Formation energies of crystals of space group Pm

In this section I turn to 8 crystals of space group Pm. Their formation energies, as listed below, come from calculations with PBE that I carried out in ABINIT. The mean atomic mass in the table is not a result of the calculations. It follows directly from the chemical formula.

```
crystal,mean atomic mass (u),formation energy (eV/atom)
Al2BP3,26.28,-0.35
Si3Ge3N8,29.59,-0.56
Co2Ni4PtIrSi8,60.29,-0.56
Ti8Si5Ge3,46.33,-0.57
Hf2Ge3SnN8,57.55,-0.37
Ti2V2CN,37.27,-0.88
Si2Ge3SnN8,36.06,-0.28
GaAlN2,31.18,-0.92
```

I have looked for a pattern linking mean atomic mass and formation energy in these data and found none that is clear.